## Point defects in crystals that contain zinc: distance to the site's neighbours, maximum gap near the Fermi level and change in volume per atom

We worked through 8 point defects in crystals that contain zinc in VASP, computing the distance to the site's neighbours, maximum gap near the Fermi level and change in volume per atom of each with PBE, and the results went into the table below.

```
crystal   crystal structure                                           defect  mean distance to neighbours (Å)  max. gap near the Fermi level (eV)  change in volume (%)
Zn2CdSe3               P3m1                       Cl-doped, cell of 24 atoms                            2.699                                0.57                 2.248
ZnHgS2                   Cm                                         16.7% Al                            2.298                                0.70                -1.136
ZnTe            zinc blende                                         6.25% As                            2.438                                1.07                -1.715
MgZnO2                  R3m  7.14% F, +3% biaxial strain in the (0001) plane                            2.211                                1.32                 1.240
ZnS                wurtzite                                          5.56% P                            2.326                                1.89                 0.179
Mg2ZnO3               P-3m1                       Bi-doped, cell of 24 atoms                            2.367                                2.08                 8.793
ZnAl2O4              spinel                       Sn-doped, cell of 28 atoms                            2.174                                2.68                 5.474
V2Zn3O8                Cmce                       Li-doped, cell of 26 atoms                            2.181                                2.79                -0.664
```

For maximum gap near the Fermi level, the range ran from 0.57 eV for Cl-doped Zn2CdSe3 up to 2.79 eV for Li-doped V2Zn3O8. When we lined up maximum gap near the Fermi level against distance to the site's neighbours, the crystals with a larger maximum gap near the Fermi level mostly had a smaller distance to the site's neighbours, though not in every case. Bi-doped Mg2ZnO3 and ZnHgS2 with 16.7% Al were among the cases that broke the trend. With 2.08 eV, Bi-doped Mg2ZnO3 had a maximum gap near the Fermi level that was larger than the 0.70 eV of ZnHgS2 with 16.7% Al, and still its distance to the site's neighbours of 2.367 Å was larger than the 2.298 Å of ZnHgS2 with 16.7% Al. We grouped together the 4 crystals that contain oxygen. Their maximum gap near the Fermi level averaged 2.22 eV, while the other crystals averaged 1.06 eV.